**Crystals of space group R-3m that contain oxygen: c-axis lattice thermal conductivity at 300 K and heat capacity at 300 K**

The table lists the c-axis lattice thermal conductivity at 300 K and heat capacity at 300 K of 11 crystals of space group R-3m that contain oxygen, calculated with PBEsol in Quantum ESPRESSO.

```json
[
  {"crystal": "CuScO2", "c-axis lattice thermal conductivity at 300 K (W/(m K))": 15, "isobaric heat capacity at 300 K (J/(K·mol of atoms))": 19.65},
  {"crystal": "LaOF", "c-axis lattice thermal conductivity at 300 K (W/(m K))": 5, "isobaric heat capacity at 300 K (J/(K·mol of atoms))": 22.14},
  {"crystal": "RbTlO2", "c-axis lattice thermal conductivity at 300 K (W/(m K))": 3, "isobaric heat capacity at 300 K (J/(K·mol of atoms))": 23.00},
  {"crystal": "CaMgO2", "c-axis lattice thermal conductivity at 300 K (W/(m K))": 16, "isobaric heat capacity at 300 K (J/(K·mol of atoms))": 20.51},
  {"crystal": "YCuO2", "c-axis lattice thermal conductivity at 300 K (W/(m K))": 18, "isobaric heat capacity at 300 K (J/(K·mol of atoms))": 20.30},
  {"crystal": "NaRhO2", "c-axis lattice thermal conductivity at 300 K (W/(m K))": 8, "isobaric heat capacity at 300 K (J/(K·mol of atoms))": 19.74},
  {"crystal": "AlCuO2", "c-axis lattice thermal conductivity at 300 K (W/(m K))": 72, "isobaric heat capacity at 300 K (J/(K·mol of atoms))": 17.82},
  {"crystal": "KTlO2", "c-axis lattice thermal conductivity at 300 K (W/(m K))": 3, "isobaric heat capacity at 300 K (J/(K·mol of atoms))": 22.69},
  {"crystal": "InAgO2", "c-axis lattice thermal conductivity at 300 K (W/(m K))": 22, "isobaric heat capacity at 300 K (J/(K·mol of atoms))": 20.79},
  {"crystal": "NaCoO2", "c-axis lattice thermal conductivity at 300 K (W/(m K))": 13, "isobaric heat capacity at 300 K (J/(K·mol of atoms))": 18.81},
  {"crystal": "NaTlO2", "c-axis lattice thermal conductivity at 300 K (W/(m K))": 4, "isobaric heat capacity at 300 K (J/(K·mol of atoms))": 22.50}
]
```

In general, where the c-axis lattice thermal conductivity at 300 K is higher, the heat capacity at 300 K is lower. One exception is InAgO2 compared with NaCoO2. Its c-axis lattice thermal conductivity at 300 K is higher (22 W/(m K) against 13 W/(m K)), while its heat capacity at 300 K is higher (20.79 J/(K·mol of atoms) against 18.81 J/(K·mol of atoms)). Another exception involves CaMgO2 and NaRhO2. CaMgO2 shows the higher c-axis lattice thermal conductivity at 300 K, 16 W/(m K) versus 8 W/(m K), but its heat capacity at 300 K of 20.51 J/(K·mol of atoms) is higher than the 19.74 J/(K·mol of atoms) of NaRhO2.